### Maximum atomic spin moment, change in volume per atom, distance to the site's neighbours and maximum gap near the Fermi level of zinc-doped crystals

The table below lists the maximum atomic spin moment, change in volume per atom, distance to the site's neighbours and maximum gap near the Fermi level of 6 zinc-doped crystals, as calculated with PBEsol in Quantum ESPRESSO 7.5.

```
crystal    crystal structure                      defect  max. spin moment of an atom (μB)  change in volume (%)  mean distance to neighbours (Å)  max. gap near the Fermi level (eV)
SrLaGaO4                I4mm  Zn-doped, cell of 35 atoms                              0.14                 0.285                           2.0286                               2.729
Li4CrMoO8               Amm2  Zn-doped, cell of 28 atoms                              0.67                 0.685                           2.0256                               2.433
MgAlInO4                 R3m  Zn-doped, cell of 28 atoms                              0.20                 1.323                           1.9918                               2.248
NiCO3                   R-3c  Zn-doped, cell of 40 atoms                              1.53                 0.893                           2.0896                               1.334
SrMnSbF               P4/nmm  Zn-doped, cell of 32 atoms                              3.63                 0.307                           2.8526                               0.305
Mg2VBr6                P-31m  Zn-doped, cell of 27 atoms                              2.47                -0.844                           2.6156                               0.680
```

A larger maximum atomic spin moment is usually accompanied by a smaller maximum gap near the Fermi level in this table. Not every crystal fits. Zn-doped Li4CrMoO8 has a larger maximum atomic spin moment than Zn-doped MgAlInO4 (0.67 μB against 0.20 μB), but a larger maximum gap near the Fermi level (2.433 eV against 2.248 eV). Of all the entries, Zn-doped SrLaGaO4 shows the largest maximum gap near the Fermi level (2.729 eV) and Zn-doped SrMnSbF the smallest (0.305 eV).